## Calculated band gaps for crystals of four elements

Calculated here with WC+SOC in GPAW 26.7.0: band gaps of 8 crystals of four elements, one row per crystal. Structures were relaxed beforehand with PBEsol. The mean atomic mass follows from the formula alone and is not an output of the runs.

<table>
<tr><th>crystal</th><th>structure</th><th>mean atomic mass (u)</th><th>band gap (eV)</th></tr>
<tr><td>ZrCdAu6Se6</td><td>R3</td><td>133</td><td>0.364</td></tr>
<tr><td>MgZn2Cd3Te6</td><td>P3m1</td><td>105</td><td>0.480</td></tr>
<tr><td>InCuTeO</td><td>Pmm2</td><td>80</td><td>0.000</td></tr>
<tr><td>MgSnTeC</td><td>R3m</td><td>71</td><td>0.000</td></tr>
<tr><td>AlInAsP</td><td>Pmm2</td><td>62</td><td>0.962</td></tr>
<tr><td>MgSnSeC</td><td>R3m</td><td>58</td><td>0.000</td></tr>
<tr><td>AlGaAsP</td><td>R3m</td><td>51</td><td>1.089</td></tr>
<tr><td>MgSnCS</td><td>R3m</td><td>47</td><td>0.000</td></tr>
</table>

Across these crystals, mean atomic mass and band gap do not follow each other in any evident way. Averaged over the 3 crystals that contain carbon, the band gap is 0.000 eV. The remaining crystals average 0.579 eV.